Young's modulus, elastic constant C12 and longitudinal speed of sound of crystals that contain selenium

Using MACE with MACE-MPA-0, the Young's modulus, elastic constant C12 and longitudinal speed of sound were calculated for 17 crystals that contain selenium. The table shows the results.

```
crystal     structure  Young's modulus (GPa)  C12 (GPa)  longitudinal speed of sound (km/s)
B2SeC           I-42d                    310     132.23                               8.977
Hf2Si2SeS        P4mm                    220     106.55                               5.475
SrZrSeO2       P4/mmm                    130      88.29                               5.810
ZnBe3Se2S2       P3m1                    109      53.52                               6.085
ScSe        rock salt                     98      15.12                               4.944
Ge2SeS           R-3m                     84      35.96                               4.680
Fe5CuSe6          R-3                     76      40.45                               3.686
Cu4TeSe5         I4/m                     72      62.90                               4.059
LiGaSeS          P3m1                     66      56.38                               4.548
Al4FeHgSe8      F-43m                     60      57.17                               4.234
AlGaSe3           R3c                     56      60.89                               4.204
Li6SeC          P-6m2                     48      48.60                               5.580
Mg6TeSe4S        P3m1                     44      37.94                               4.654
Mg3Te2Se        I-4m2                     37      22.44                               4.060
GaCd2AgSe4      I-42m                     37      37.53                               3.367
Cd2SeS          P-4m2                     37      25.60                               3.550
Mn2Hg2SeS3        R3m                     32      36.86                               3.243
```

- For the longitudinal speed of sound, the extremes are B2SeC at 8.977 km/s and Mn2Hg2SeS3 at 3.243 km/s.
- In most cases, a crystal with a higher Young's modulus also has a higher longitudinal speed of sound.
- Fe5CuSe6 goes against this tendency. Its Young's modulus is higher than that of Mg6TeSe4S (76 GPa against 44 GPa), yet its longitudinal speed of sound, 3.686 km/s, is lower than the 4.654 km/s of Mg6TeSe4S.
- Compare Cu4TeSe5 and Li6SeC as well. The Young's modulus of Cu4TeSe5 (72 GPa) is higher than that of Li6SeC (48 GPa), while the longitudinal speed of sound of Cu4TeSe5 is lower, with 4.059 km/s against 5.580 km/s.